### Table of density of states near the Fermi level and lattice parameter a for crystals with the rock-salt structure

Each row holds one of 8 crystals with the rock-salt structure. The columns give density of states near the Fermi level and lattice parameter a. The values come from calculations with WC in SIESTA.

\begin{tabular}{lrr}
\hline
crystal & DOS within 0.2 eV of the Fermi level (states/eV per atom) & a (Å) \\
\hline
TaAs & 0.79 & 5.2259 \\
LaS & 0.55 & 5.8348 \\
InTe & 0.46 & 6.1950 \\
AlTe & 0.44 & 5.8401 \\
GaTe & 0.39 & 5.8617 \\
AuBr & 0.36 & 5.6825 \\
SnAs & 0.32 & 5.7714 \\
ScP & 0.13 & 5.2586 \\
\hline
\end{tabular}

The density of states near the Fermi level does not follow the lattice parameter a in any clear way here.